### Table of elastic constant C13, band gap and elastic constant C12 for crystals that contain arsenic

The table below collects the elastic constant C13, band gap and elastic constant C12 for 6 crystals that contain arsenic. Every value comes from a PBEsol calculation carried out in VASP.

```json
[
  {"crystal": "KAsF6 (R-3m)", "C13 (GPa)": 9, "band gap (eV)": 5.0, "C12 (GPa)": 16},
  {"crystal": "KSr2AsCl2 (P-6m2)", "C13 (GPa)": 10, "band gap (eV)": 0.5, "C12 (GPa)": 23},
  {"crystal": "Ga3Sb2As (I-4m2)", "C13 (GPa)": 40, "band gap (eV)": 0.0, "C12 (GPa)": 24},
  {"crystal": "Mg2AsCl (P3m1)", "C13 (GPa)": 24, "band gap (eV)": 1.2, "C12 (GPa)": 37},
  {"crystal": "In4AsP3 (P3m1)", "C13 (GPa)": 35, "band gap (eV)": 0.3, "C12 (GPa)": 47},
  {"crystal": "InBAsN (P3m1)", "C13 (GPa)": 48, "band gap (eV)": 0.0, "C12 (GPa)": 70}
]
```

In general, the band gap runs against the elastic constant C13: where the elastic constant C13 is higher, the band gap is usually smaller. An example that runs the other way is Mg2AsCl, whose elastic constant C13 of 24 GPa is higher than the 10 GPa of KSr2AsCl2, while its band gap, 1.2 eV, is larger than the 0.5 eV found for KSr2AsCl2.

Calculated with PBEsol, band gaps are usually somewhat smaller than their measured counterparts.